## Volume per atom, elastic constant C13 and Debye temperature across crystals of space group P3m1

Calculated volume per atom, elastic constant C13 and Debye temperature for 15 crystals of space group P3m1. Method: MACE-MPA-0. Code: MACE 0.3.16.

| crystal | volume per atom (Å³) | C13 (GPa) | elastic Debye temperature (K) |
|---|---|---|---|
| TlAgSe2 | 30.28 | 28.39 | 120.83 |
| Mg6TeSe4S | 27.60 | 31.90 | 253.29 |
| SrZn2SbAs | 25.47 | 31.21 | 209.03 |
| Al3SbAs2 | 25.24 | 41.94 | 312.33 |
| Si3Sn | 23.96 | 39.20 | 347.80 |
| In2PN | 20.61 | 53.81 | 278.39 |
| CoCuSbAs | 16.53 | 65.23 | 271.55 |
| AlCuAg2 | 15.96 | 65.99 | 265.08 |
| TiAlRh | 15.14 | 66.26 | 295.05 |
| TiNb2SiC4 | 12.97 | 123.85 | 432.50 |
| TiTa2VC2 | 12.96 | 113.29 | 387.05 |
| LuInO3 | 12.78 | 113.85 | 263.47 |
| MgZn5O6 | 12.37 | 92.39 | 415.93 |
| Nb3CrMoN5 | 10.34 | 197.70 | 634.91 |
| HfV5CN5 | 9.60 | 222.46 | 615.75 |

TlAgSe2 has the largest volume per atom in the table, 30.28 Å³. HfV5CN5 has the smallest, 9.60 Å³. Volume per atom and elastic constant C13 tend to move in opposite directions here. There are exceptions. Compare TiNb2SiC4 and MgZn5O6. TiNb2SiC4 has the larger volume per atom, 12.97 Å³ against 12.37 Å³. But its elastic constant C13 is higher, 123.85 GPa against 92.39 GPa. Some of these crystals exist only on paper. Whether all of them can be made is not shown by these calculations.